**Computed net spin moment per atom and density of states near the Fermi level in crystals that contain cobalt**

The table below lists the net spin moment per atom and density of states near the Fermi level of 9 crystals that contain cobalt, which I calculated with PW91 in GPAW. I should add that the structures themselves were relaxed earlier with PBEsol, not with the method used for these values.

<table>
<tr><th>crystal</th><th>structure</th><th>net moment per atom (μB)</th><th>DOS within 0.2 eV of the Fermi level (states/eV per atom)</th></tr>
<tr><td>Co3Ru2Mo</td><td>P3m1</td><td>0.5</td><td>1.162</td></tr>
<tr><td>Co6PdPt</td><td>P4/mmm</td><td>1.4</td><td>1.126</td></tr>
<tr><td>Co6NiPt</td><td>P4/mmm</td><td>1.4</td><td>1.095</td></tr>
<tr><td>CoAg</td><td>WC type</td><td>0.8</td><td>1.036</td></tr>
<tr><td>CoCu</td><td>Cm</td><td>0.8</td><td>0.947</td></tr>
<tr><td>Fe4CoNi</td><td>Pm</td><td>2.0</td><td>0.935</td></tr>
<tr><td>CoCu</td><td>R-3m</td><td>0.8</td><td>0.929</td></tr>
<tr><td>Fe4CoPd</td><td>Pm</td><td>2.0</td><td>0.858</td></tr>
<tr><td>Co4Ir2WMo</td><td>Amm2</td><td>0.2</td><td>0.775</td></tr>
</table>

In this set, the net spin moment per atom and the density of states near the Fermi level appear to vary independently of each other. I find the highest density of states near the Fermi level for Co3Ru2Mo, at 1.162 states/eV per atom, and the lowest for Co4Ir2WMo, at 0.775 states/eV per atom.